Crystals that contain antimony and their density, effective hole mass and mean nearest-neighbour distance

Below, 7 crystals that contain antimony are listed together with their density, effective hole mass and mean nearest-neighbour distance. All values were obtained from calculations with PBE in GPAW 26.7.0.

| crystal | structure | density (g/cm³) | hole mass (mₑ) | mean nearest-neighbour distance (Å) |
|---|---|---|---|---|
| Al4Sb2AsP | Pm | 3.7 | 0.33 | 2.490 |
| Al3SbAs2 | I-4m2 | 3.8 | 0.20 | 2.533 |
| Al8Sb3As5 | Cm | 3.8 | 0.20 | 2.522 |
| Al3Ga3Sb2As4 | Cm | 4.5 | 0.11 | 2.518 |
| InTl2SbS4 | P-42m | 5.4 | 0.64 | 2.683 |
| BiSbTe2S | C2/m | 6.1 | 0.42 | 2.883 |
| Rb3Au3Sb2 | R-3m | 6.4 | 0.50 | 3.097 |

Values of density extend from 3.7 g/cm³, calculated for Al4Sb2AsP, up to 6.4 g/cm³, calculated for Rb3Au3Sb2. In most cases, the mean nearest-neighbour distance is larger where the density is higher. An exception is formed by Al3Ga3Sb2As4 and Al3SbAs2: Al3Ga3Sb2As4 has the higher density (4.5 g/cm³ against 3.8 g/cm³), yet its mean nearest-neighbour distance is smaller (2.518 Å against 2.533 Å). Crystals that contain aluminium, 4 in number, average 4.0 g/cm³ in density, while the remaining crystals average 6.0 g/cm³.